# Degree of spin polarisation near the Fermi level, density of states near the Fermi level and maximum atomic spin moment for a set of crystals that contain iron

The table below lists the degree of spin polarisation near the Fermi level, density of states near the Fermi level and maximum atomic spin moment of 8 crystals that contain iron. I calculate all values with MS2 in GPAW. These values use structures that I first relax with PBEsol.

| crystal | structure | degree of spin polarisation (%) | DOS within 0.2 eV of the Fermi level (states/eV per atom) | max. spin moment of an atom (μB) |
|---|---|---|---|---|
| FeAs | NiAs type | 7.8 | 0.7 | 0.712 |
| Fe3Ni | Cu3Au type | 1.4 | 1.0 | 1.905 |
| FeSn | P6/mmm | 4.5 | 0.6 | 2.008 |
| Fe2B | I4/mcm | 12.9 | 0.5 | 2.192 |
| Fe3Si | Fm-3m | 74.6 | 0.7 | 2.425 |
| FeCo2 | P-3m1 | 53.2 | 0.7 | 2.576 |
| FeCoNiPt | Pmmm | 8.6 | 0.4 | 3.021 |
| ZrFeF6 | Fm-3m | 100.0 | 0.8 | 3.645 |

The maximum atomic spin moment tells you little about the density of states near the Fermi level here. The two show no clear link in this table. Of all the crystals here, Fe3Ni comes out with the highest density of states near the Fermi level (1.0 states/eV per atom), while FeCoNiPt has the lowest (0.4 states/eV per atom).